Table of densities of states near the Fermi level for crystals of space group I4/mmm

I calculated the densities of states near the Fermi level of 6 crystals of space group I4/mmm with r2SCAN+rVV10, using VASP, and put the results in the table below. For the structures I used r2SCAN+D3(BJ) relaxations done in advance, with a different method from the one used here. The mean atomic mass isn't a calculated result. It follows directly from the formula.

<table>
<tr><th>crystal</th><th>mean atomic mass (u)</th><th>DOS within 0.2 eV of the Fermi level (states/eV per atom)</th></tr>
<tr><td>PdBi2</td><td>174.8</td><td>0.413</td></tr>
<tr><td>AuCl</td><td>116.2</td><td>0.300</td></tr>
<tr><td>WAs2</td><td>111.2</td><td>0.675</td></tr>
<tr><td>WGe2</td><td>109.7</td><td>0.202</td></tr>
<tr><td>InSe</td><td>96.9</td><td>0.064</td></tr>
<tr><td>WP2</td><td>81.9</td><td>0.507</td></tr>
</table>

The density of states near the Fermi level ranges from 0.064 states/eV per atom for InSe up to 0.675 states/eV per atom for WAs2. As far as I can tell, the mean atomic mass doesn't follow the density of states near the Fermi level here, in either direction. Taking only the 3 crystals that contain tungsten, the average density of states near the Fermi level is 0.461 states/eV per atom. The remaining crystals average 0.259 states/eV per atom.